# Computed surface energy and work function for films that contain tungsten

This table lists 7 films that contain tungsten. For each one it gives the surface energy and work function. All values were calculated with PBE in VASP 6.6.1.

| crystal | crystal structure | film | surface energy (J/m²) | work function (eV) |
|---|---|---|---|---|
| ZrWSi2(010) | Pmc2_1 | 15.0 Å | 1.93 | 3.46 |
| W2Si3Ge(010) | Amm2 | 9.2 Å | 2.05 | 4.38 |
| W3Mo(010) | Cmmm | 6.7 Å | 3.19 | 4.79 |
| HfVWC3(11-20) | P3m1 | 9.4 Å | 2.71 | 4.02 |
| Ta2W2Mo(110) | I4mm | 9.1 Å | 2.89 | 4.65 |
| NbWO4(010) | Cmmm | 7.1 Å | 0.97 | 5.27 |
| TiAl6W(010) | C2/m | 9.5 Å | 1.81 | 4.33 |

Which crystal has the highest surface energy? That's W3Mo(010), at 3.19 J/m². The lowest belongs to NbWO4(010), at 0.97 J/m². The surface energy doesn't tell you much about the work function here. They aren't related in any clear way.